# Effective electron mass and minimum direct gap for crystals that contain zinc

For a first look at crystals that contain zinc, the table shows the effective electron mass and minimum direct gap of 10 of them, as calculated with PBEsol in VASP.

```
crystal      structure  electron mass (mₑ)  minimum direct gap (eV)
MgSc4ZnS8        F-43m                0.35                      0.9
LiNbZnO4        P4_122                0.87                      3.0
Cs4ZnCl6         Im-3m                0.50                      4.1
Mg6ZnCdO8       P4/mmm                0.27                      3.2
Zn2InPN4           I-4                0.24                      1.9
K2Zn6O7       P4_2/mnm                0.22                      0.8
Mg3Zn3Cd2S8       Cmm2                0.19                      2.1
MgZnCdO3         P-3m1                0.20                      0.9
ZnGaTlO4           R3m                0.12                      0.4
Sr2ZnAsP        Cmc2_1                0.14                      0.5
```

The largest minimum direct gap belongs to Cs4ZnCl6 (4.1 eV), and the smallest to ZnGaTlO4 (0.4 eV). Crystals with a larger minimum direct gap mostly have a larger effective electron mass as well. Mg3Zn3Cd2S8 and MgSc4ZnS8 go against this. With 2.1 eV, Mg3Zn3Cd2S8 has the larger minimum direct gap (for MgSc4ZnS8 it is 0.9 eV), but the effective electron mass of Mg3Zn3Cd2S8, 0.19 mₑ, is smaller than that of MgSc4ZnS8, 0.35 mₑ.